The data set covers 8 crystals of space group P-6m2. Their elastic constant C12, maximum zone-centre phonon frequency without LO shift, Debye temperature and Young's modulus are computed values, from SevenNet-l3i5 calculations run in SevenNet.

```
crystal    C12 (GPa)  max. phonon at Γ, no LO shift (cm⁻¹)  elastic Debye temperature (K)  Young's modulus (GPa)
Zn2PCl            53                                   246                            225                   36.7
Sc2CoGeN4        170                                   585                            403                  100.6
NbCo6Mo          223                                   269                            358                  155.5
TiTaCo6          194                                   274                            347                  155.8
AlCo4Ge          184                                   360                            409                  166.1
NbMoN2           281                                   682                            481                  232.1
TaVN2            264                                   745                            457                  254.8
FeCo2Ni          365                                   322                            524                  294.3
```

As a rule, though not without exception, a higher Debye temperature is accompanied by a higher Young's modulus in this set. The trend does not hold for Sc2CoGeN4 and TiTaCo6. Although Sc2CoGeN4 has the higher Debye temperature of the two (403 K versus 347 K), its Young's modulus of 100.6 GPa is lower than that of TiTaCo6 (155.8 GPa). The highest Debye temperature in the table belongs to FeCo2Ni (524 K), and the lowest to Zn2PCl (225 K).